### Calculated band gaps of crystals that contain oxygen

For 11 crystals that contain oxygen, the band gaps were calculated with r2SCAN0, using the unnamed code, and are collected in the table below. All crystal structures had first been relaxed with PBE, and the calculations start from these. The mean atomic mass is not a result of the calculations. It follows directly from the chemical formula.

```
crystal    structure  mean atomic mass (u)  band gap (eV)
Sc2P3H3O9     P6_3/m                    19           7.87
TiSiN2O         P2_1                    24           4.76
SiGeN2O         P2_1                    29           6.27
In2SiGeO7       Imma                    40           4.09
NaTi2BiO6       P4mm                    42           5.23
NaTi2BiO6         R3                    42           5.08
In2Ge2O7       Fd-3m                    44           3.82
BaNaCuO2        C2/c                    51           4.29
LuYTa2O8          P2                    63           6.88
ZrTiPb2O6       Pmm2                    65           4.44
LuTaO4          P2/c                    70           7.09
```

The largest band gap belongs to Sc2P3H3O9, at 7.87 eV. The smallest band gap belongs to In2Ge2O7, at 3.82 eV. Sorting the crystals by mean atomic mass leaves the band gap without any clear order, so the two appear unrelated in this set.